### Results for crystals of space group R3m: shear modulus and elastic constant C11

Listed below are 11 crystals of space group R3m together with their shear modulus and elastic constant C11. These values were obtained from PBE calculations in VASP.

| crystal | shear modulus (GPa) | C11 (GPa) |
|---|---|---|
| CsKPtBr3Cl3 | 4.8 | 15.22 |
| MgZn4Te5 | 19.4 | 71.18 |
| ZnHgS2 | 21.8 | 87.38 |
| ZnCdSeS | 21.4 | 88.08 |
| MgZnSeS | 22.4 | 94.24 |
| ZnBe3Te2S2 | 40.9 | 124.55 |
| Si3C | 54.0 | 136.79 |
| Si9Sn | 49.7 | 147.14 |
| MgSnN2 | 54.7 | 213.87 |
| Zr2Co2BiSb | 70.1 | 216.90 |
| MgGeN2 | 68.8 | 243.87 |

Of the crystals in the table, MgGeN2 has the highest elastic constant C11, at 243.87 GPa, and CsKPtBr3Cl3 has the lowest, at 15.22 GPa. A tendency is apparent: where the shear modulus is higher, the elastic constant C11 is usually higher as well.

The tendency is not followed by ZnHgS2 and ZnCdSeS. Here ZnHgS2 has the higher shear modulus, 21.8 GPa compared with 21.4 GPa, while its elastic constant C11 of 87.38 GPa is lower than the value of 88.08 GPa for ZnCdSeS. Averaged over the 5 crystals that contain zinc, the elastic constant C11 is 93.09 GPa. For the others, the average is 162.30 GPa.